### Volume per atom and density computed for crystals that contain iodine

The table lists volume per atom and density for 12 crystals that contain iodine, calculated with PBE in the unnamed plane-wave code. Mean atomic mass needs no calculation. The formula fixes it.

| crystal | structure | volume per atom (Å³) | mean atomic mass (u) | density (g/cm³) |
|---|---|---|---|---|
| ScI2Cl | P6/mmm | 44.75 | 83.55 | 3.1 |
| Ge4I | R-3m | 31.57 | 83.48 | 4.4 |
| KI | NiAs type | 46.42 | 83.00 | 3.0 |
| As2I | R-3m | 29.37 | 92.25 | 5.2 |
| CdI | wurtzite | 43.09 | 119.66 | 4.6 |
| Be3I | I4/mmm | 17.01 | 38.48 | 3.8 |
| SrAgI3 | P6/mmm | 53.91 | 115.24 | 3.5 |
| AgRhI6 | Fm-3m | 44.62 | 121.52 | 4.5 |
| Pt3I2 | P-3m1 | 22.03 | 167.81 | 12.6 |
| Re3I | Cu3Au type | 16.82 | 171.38 | 16.9 |
| Ca2I | antifluorite | 40.33 | 69.02 | 2.8 |
| CuI | CsCl type | 24.30 | 95.22 | 6.5 |

Of all entries, SrAgI3 reaches the largest volume per atom (53.91 Å³), while Re3I has the smallest (16.82 Å³). Crystals with a larger volume per atom mostly have a lower density. The trend breaks for As2I and Be3I. Although the volume per atom of As2I is larger, at 29.37 Å³ against 17.01 Å³, its density of 5.2 g/cm³ is higher than the 3.8 g/cm³ of Be3I. Although the atoms of As2I take up more room than those of Be3I, As2I is denser. Its atoms are heavier on average, at 92.25 u against 38.48 u, and this is enough to explain the difference, since density is mean atomic mass divided by volume per atom.